# Calculated minimum direct gaps of crystals of space group C2 that contain nitrogen

The table lists the minimum direct gaps of 6 crystals of space group C2 that contain nitrogen, calculated with PBE in CP2K. All structures had been relaxed with PBEsol before these calculations. Unlike the other columns, the mean atomic mass requires no calculation, only the formula.

```
crystal     minimum direct gap (eV)  mean atomic mass (u)
Al2B3N5                       3.854                  15.6
Zr3Si3N8                      1.558                  33.6
Hf3Si3N8                      1.841                  52.3
TaNb3N4                       0.689                  64.5
Si3Ge3N8                      3.136                  29.6
Si2GeSn3N8                    1.274                  42.6
```

No crystal in the table exceeds the minimum direct gap of Al2B3N5, which is 3.854 eV. None falls below that of TaNb3N4, which is 0.689 eV. Where the mean atomic mass is higher, the minimum direct gap is mostly smaller. Compare Hf3Si3N8 and Zr3Si3N8. The mean atomic mass is higher for Hf3Si3N8 (52.3 u) than for Zr3Si3N8 (33.6 u), while the minimum direct gap is larger for Hf3Si3N8 (1.841 eV) than for Zr3Si3N8 (1.558 eV).